This table gives calculated volume per atom and minimum direct gap of 8 crystals of the ReO3 type. The calculations were done with AM05 in SIESTA 5.4.2.

```
crystal  volume per atom (Å³)  minimum direct gap (eV)
YF3                      20.6                     8.12
LaF3                     25.4                     7.12
LuF3                     19.6                     6.75
ScBr3                    36.3                     2.40
ScF3                     16.4                     6.67
Cu3N                     13.6                     0.78
InF3                     18.3                     3.77
ScCl3                    30.2                     3.12
```

The table shows no clear relation between minimum direct gap and volume per atom. The series ScF3 16.4 Å³, ScCl3 30.2 Å³, ScBr3 36.3 Å³ replaces one element by the one below it in its group, and the volume per atom increases every time.